This memo covers 8 single layers. Their ionisation energy and minimum direct gap come from PBEsol calculations run in CP2K and are given in the table that follows.

| crystal | ionisation energy (eV) | minimum direct gap (eV) |
|---|---|---|
| TiSeS | 6.23 | 0.750 |
| AlP | 5.53 | 2.545 |
| Hf2TiSe3S3 | 5.67 | 0.186 |
| ZnTe | 4.97 | 0.818 |
| Sc2PbTe4 | 5.48 | 1.238 |
| Sn3Se4S2 | 6.43 | 1.201 |
| HfO2 | 8.31 | 5.318 |
| CrS2 | 5.92 | 0.966 |

The minimum direct gap spans a range from 0.186 eV for Hf2TiSe3S3 up to 5.318 eV for HfO2. Knowing the ionisation energy of a crystal in this set does not tell you much about its minimum direct gap. For the 4 crystals that contain sulfur, the mean minimum direct gap comes to 0.776 eV. For all others it comes to 2.480 eV.